The table lists the maximum zone-centre phonon frequency without LO shift, formation energy, bulk modulus and density of 7 crystals of three elements. All values were calculated with MACE-MPA-0 in MACE 0.3.16.

| crystal | max. phonon at Γ, no LO shift (cm⁻¹) | formation energy (eV/atom) | bulk modulus (GPa) | density (g/cm³) |
|---|---|---|---|---|
| Si2GeSn (P-4m2) | 320 | 0.1083 | 70 | 4.2 |
| LaB5P (P4mm) | 1156 | −0.3912 | 174 | 4.5 |
| Ge3Pb2C (P3m1) | 451 | 0.5467 | 40 | 7.2 |
| Mn2CoNi (P4/mmm) | 264 | −0.0540 | 161 | 7.7 |
| AlCo2Rh (Pmmm) | 291 | −0.2166 | 179 | 8.3 |
| CoAuGe2 (Pmn2_1) | 228 | 0.0168 | 96 | 10.4 |
| Hf3MoN2 (Amm2) | 500 | −1.0661 | 226 | 12.4 |

The bulk modulus ranges from 40 GPa for Ge3Pb2C to 226 GPa for Hf3MoN2. In most cases, a higher formation energy goes with a lower bulk modulus. The tendency fails for AlCo2Rh and LaB5P. Of the two, AlCo2Rh has the higher formation energy, with −0.2166 eV/atom against −0.3912 eV/atom. But the bulk modulus of AlCo2Rh is higher: 179 GPa against 174 GPa. The mean bulk modulus is 69 GPa for the 3 crystals that contain germanium. It is 185 GPa for the remaining crystals.